# The defect formation energy and gap between filled and empty levels of point defects in crystals that contain silicon

The table below holds the defect formation energy and gap between filled and empty levels of 15 point defects in crystals that contain silicon, obtained from PBE calculations performed in VASP.

```
crystal    crystal structure                                                                                                 defect  defect formation energy (eV)  gap between filled and empty levels (eV)
SiSnC2                 P-4m2                                                                     C-on-Si antisite, cell of 32 atoms                         4.681                                      1.07
SiGe                    C2/m                                                      Ge-on-Si antisite (site 1 of 3), cell of 36 atoms                        -0.027                                      0.53
Si3Ge                   P3m1  Ge-on-Si antisite (next to 1 Ge and 3 Si), −1.5% biaxial strain in the (0001) plane, cell of 36 atoms                        -0.078                                      0.38
Si3Ge4Sn               P-4m2                                                                    Ge-on-Sn antisite, cell of 32 atoms                        -0.240                                      0.22
Si3Ge5                  P3m1                                                      Ge-on-Si antisite (site 3 of 3), cell of 32 atoms                        -0.094                                      0.14
Si3Ge3N8                 P-6                                                             N vacancy (next to 3 Ge), cell of 27 atoms                         2.746                                      0.00
Mg2SiGeN4                 Pc                                                             Mg vacancy (site 2 of 2), cell of 31 atoms                         6.114                                      0.00
SiGe7                   P3m1                                                                       F interstitial, cell of 33 atoms                        -2.042                                      0.00
CoSi                   P2_13                                                                           Co vacancy, cell of 31 atoms                         1.453                                      0.00
FeSi                   P2_13                                                                    Si-on-Fe antisite, cell of 32 atoms                         0.659                                      0.00
Si3Ge2C                 P3m1                                                              C vacancy (4-fold site), cell of 35 atoms                        -1.877                                      0.00
Si7Ge                   C2/m                                                             Si vacancy (site 2 of 5), cell of 31 atoms                         3.447                                      0.00
Si5Ge3                  P3m1                                                             Ge vacancy (site 1 of 3), cell of 31 atoms                         2.401                                      0.00
SiGe4Sn3                  Cm                         Sn-on-Si antisite, −0.5% biaxial strain in the (11-20) plane, cell of 32 atoms                        -0.321                                      0.00
Si                      Ia-3                                                                           Si vacancy, cell of 31 atoms                         1.889                                      0.00
```

The data give no clear link between the defect formation energy and the gap between filled and empty levels. With 6.114 eV, the Mg vacancy in Mg2SiGeN4 shows the highest defect formation energy. The F interstitial in SiGe7 shows the lowest, with -2.042 eV. Only neutral defects are treated, with energies computed for exchange of atoms with the pure elements.